## Computed formation energy and volume per atom for crystals of space group Immm

Using the unnamed code at the HSE06 level, I obtained the formation energy and volume per atom of 16 crystals of space group Immm, as listed below. The column of mean atomic mass needs no calculation, since the formula determines it.

| crystal | formation energy (eV/atom) | mean atomic mass (u) | volume per atom (Å³) |
|---|---|---|---|
| SiSnPb2O8 | -1.348 | 57.4 | 11.8 |
| ZrTi2C3 | -0.944 | 37.2 | 11.0 |
| SiGe2SnO8 | -1.880 | 35.0 | 9.6 |
| Ti3SnO8 | -2.789 | 32.5 | 10.7 |
| TiSn3O8 | -2.037 | 44.3 | 11.6 |
| Mg2TaO3 | -1.999 | 46.3 | 9.9 |
| Ni2Mo | 0.062 | 71.1 | 11.9 |
| HfVSn2O8 | -2.348 | 49.6 | 11.6 |
| Sc2TaN3O | -1.584 | 47.0 | 12.5 |
| Y2TaP3O | -1.510 | 66.8 | 19.7 |
| Ir3SiO8 | -1.185 | 61.1 | 9.8 |
| Ti2VC3 | -0.878 | 30.5 | 9.5 |
| Ba2CuO3 | -1.946 | 64.4 | 17.0 |
| Ti3WO8 | -2.816 | 38.0 | 10.6 |
| Ru3WO8 | -1.317 | 51.3 | 10.6 |
| Mg2NbO3 | -2.147 | 31.6 | 9.9 |

The volume per atom ranges from 9.5 Å³ for Ti2VC3 up to 19.7 Å³ for Y2TaP3O. Crystals with a larger volume per atom mostly have a higher mean atomic mass as well. One counterexample is ZrTi2C3 compared with Ir3SiO8. Its volume per atom is larger (11.0 Å³ versus 9.8 Å³), while its mean atomic mass is lower (37.2 u versus 61.1 u). Split into two groups, the table gives a mean volume per atom of 14.0 Å³ for the 3 crystals that contain tantalum and 11.2 Å³ for all others. Nearly the same volume per atom does not mean the same mean atomic mass here: Ir3SiO8 has 9.8 Å³ and 61.1 u, Mg2NbO3 has 9.9 Å³ and 31.6 u.